# Table of minimum optical phonon frequency, lattice parameter a and bulk modulus for crystals of space group I4mm that contain carbon

For 10 crystals of space group I4mm that contain carbon, the table gives the minimum optical phonon frequency, lattice parameter a and bulk modulus as calculated with PET-OMAD-S in UPET 0.3.1.

```
crystal   min. optical phonon at Γ (cm⁻¹)   a (Å)  bulk modulus (GPa)
Ti2VCN2                             192.7  2.9600               270.1
TaNbVC3                             136.1  3.0794               287.2
TiTaWC3                             103.7  3.0839               298.8
TiTaNbC3                            146.1  3.1120               276.0
HfTaWC3                              85.9  3.1559               295.3
HfTiNbC3                            150.2  3.1591               252.7
HfTaNbC3                            126.3  3.1806               269.4
Hf2NbC2N                            123.0  3.1881               250.6
Zr2NbCN2                            155.0  3.2022               247.3
ZrHf2C2N                            125.7  3.2453               234.2
```

Where the bulk modulus is higher, the lattice parameter a is usually smaller. Compare HfTaWC3 and Ti2VCN2: the bulk modulus of HfTaWC3 is higher (295.3 GPa against 270.1 GPa), but its lattice parameter a is larger (3.1559 Å against 2.9600 Å).